# Calculated mean nearest-neighbour distance, density and density of states near the Fermi level for crystals of three elements

The rows hold 11 crystals of three elements. Their mean nearest-neighbour distance, density and density of states near the Fermi level are calculated values, obtained with r2SCAN in VASP 6.6.1. The mean atomic mass is not a calculated result. It follows from the formula.

| crystal | structure | mean atomic mass (u) | mean nearest-neighbour distance (Å) | density (g/cm³) | DOS within 0.2 eV of the Fermi level (states/eV per atom) |
|---|---|---|---|---|---|
| ZrHfSe4 | R-3m | 98 | 2.6679 | 7.275 | 0.22 |
| PdTeSe | P3m1 | 104 | 2.6175 | 7.686 | 0.41 |
| NiRh2Ge3 | P-3m1 | 80 | 2.5743 | 9.724 | 0.49 |
| TaInS2 | P-6m2 | 90 | 2.5645 | 7.126 | 0.34 |
| SiGeSn | P3m1 | 73 | 2.5284 | 4.719 | 0.02 |
| LaGaNi4 | P-6m2 | 74 | 2.5114 | 8.337 | 0.60 |
| V2SeS | Imm2 | 53 | 2.4319 | 6.173 | 0.81 |
| Nb2PbC | P6_3/mmc | 101 | 2.4189 | 10.161 | 0.43 |
| In2SbN | R3m | 91 | 2.3509 | 6.288 | 0.28 |
| Au4BrN | I-4m2 | 147 | 2.2221 | 12.760 | 0.15 |
| SbO2F | P4/mmm | 43 | 1.9298 | 4.905 | 0.09 |

- Crystals with a higher density tend to have a higher mean atomic mass.
- Compare NiRh2Ge3 with ZrHfSe4. The density is 9.724 g/cm³ for NiRh2Ge3 and 7.275 g/cm³ for ZrHfSe4. The mean atomic mass is 80 u and 98 u. So NiRh2Ge3 has the higher density and yet the lower mean atomic mass.
- Heavier atoms, yet lower density: this holds for ZrHfSe4 compared with NiRh2Ge3 because its atoms take more room, 22.28 Å³ against 13.73 Å³. Density is mass per atom over volume per atom.